The band gap and density shown for these 8 crystals of three elements are calculated values, obtained with MN15 in VASP.

```
crystal,structure,band gap (eV),density (g/cm³)
AgBiSe2,R3m,3.3,6.800
ZrTeO,P4/nmm,2.7,6.562
InAgSe2,I-42d,2.1,5.716
In3As2P,I-4m2,1.6,5.421
Ga3As2P,I-4m2,3.0,4.987
Al3As2P,I-4m2,3.2,3.337
ZrSO,P4/nmm,3.3,5.758
ZrSeO,P4/nmm,3.0,7.037
```

Knowing the band gap of a crystal here says little about its density. Among the 3 crystals that contain arsenic, the mean density is 4.582 g/cm³, compared with 6.375 g/cm³ among the others. No simple trend in density appears down the group: ZrSO 5.758 g/cm³, ZrSeO 7.037 g/cm³, ZrTeO 6.562 g/cm³.